We calculated the densities of states near the Fermi level of 14 crystals that contain antimony with LDA as implemented in GPAW, and the table that follows reports the values obtained. The crystal structures were taken from an earlier relaxation with r2SCAN. The mean atomic mass listed for each crystal follows from its formula alone and does not come from the calculations.

| crystal | structure | mean atomic mass (u) | DOS within 0.2 eV of the Fermi level (states/eV per atom) |
|---|---|---|---|
| Ga4Sb3P | P-43m | 84.39 | 0.04 |
| Ga2SbP | R3m | 73.05 | 0.04 |
| AlIn3Sb3P | P3m1 | 95.96 | 0.05 |
| SbAs | R3m | 98.34 | 0.09 |
| MnAlSbS | R3m | 58.94 | 0.22 |
| PtSnSb | Pmn2_1 | 145.18 | 0.34 |
| NiSnSb | Pmn2_1 | 99.72 | 0.34 |
| SrPd2Sb2 | I4/mmm | 108.80 | 0.39 |
| AuSnSb | Pmn2_1 | 145.81 | 0.39 |
| SrPd2SbAs | I4mm | 99.43 | 0.40 |
| BiSbSe3 | Immm | 113.53 | 0.50 |
| Ga4Sb3As | Cmmm | 89.89 | 0.50 |
| In4Sb3As | Cmmm | 112.44 | 0.54 |
| Ba4BiSb | I4mm | 146.68 | 0.67 |

If only the 3 crystals that contain phosphorus are considered, the average density of states near the Fermi level is 0.04 states/eV per atom, whereas the other crystals give an average of 0.40 states/eV per atom. On the whole, the mean atomic mass is higher where the density of states near the Fermi level is higher, even if not every pair of crystals follows this pattern.

Not all crystals follow the trend, as Ga4Sb3As and PtSnSb show. The density of states near the Fermi level is higher for Ga4Sb3As (0.50 states/eV per atom versus 0.34 states/eV per atom), but the mean atomic mass of Ga4Sb3As, 89.89 u, is lower than that of PtSnSb, 145.18 u. Another exception is found when In4Sb3As is compared with AuSnSb. With 0.54 states/eV per atom against 0.39 states/eV per atom, In4Sb3As has the higher density of states near the Fermi level of the two, yet its mean atomic mass is lower, namely 112.44 u as opposed to 145.81 u for AuSnSb.